Calculated formation energy and lattice parameter a for 14 crystals of the NiAs type that contain tellurium are given in the table. The calculations used r2SCAN as implemented in VASP.

| crystal | formation energy (eV/atom) | a (Å) |
|---|---|---|
| PbTe | -0.472 | 4.5444 |
| CdTe | -0.369 | 4.3178 |
| InTe | -0.375 | 4.3018 |
| PtTe | -0.196 | 4.2387 |
| MgTe | -0.998 | 4.2061 |
| PdTe | -0.358 | 4.1842 |
| GeTe | 0.063 | 4.1579 |
| ScTe | -1.352 | 4.1555 |
| CrTe | -0.389 | 4.1299 |
| AsTe | 0.257 | 3.9974 |
| NiTe | -0.169 | 3.9908 |
| CoTe | 0.039 | 3.8628 |
| TiTe | -0.689 | 3.7031 |
| HfTe | -0.655 | 3.6874 |

- At the upper end of the formation energy values is AsTe with 0.257 eV/atom. At the lower end is ScTe with -1.352 eV/atom.
- Comparing the formation energy with the lattice parameter a across the table, no consistent relation emerges.
- Going down the group in the series NiTe -0.169 eV/atom, PdTe -0.358 eV/atom, PtTe -0.196 eV/atom, the formation energy does not change in one direction.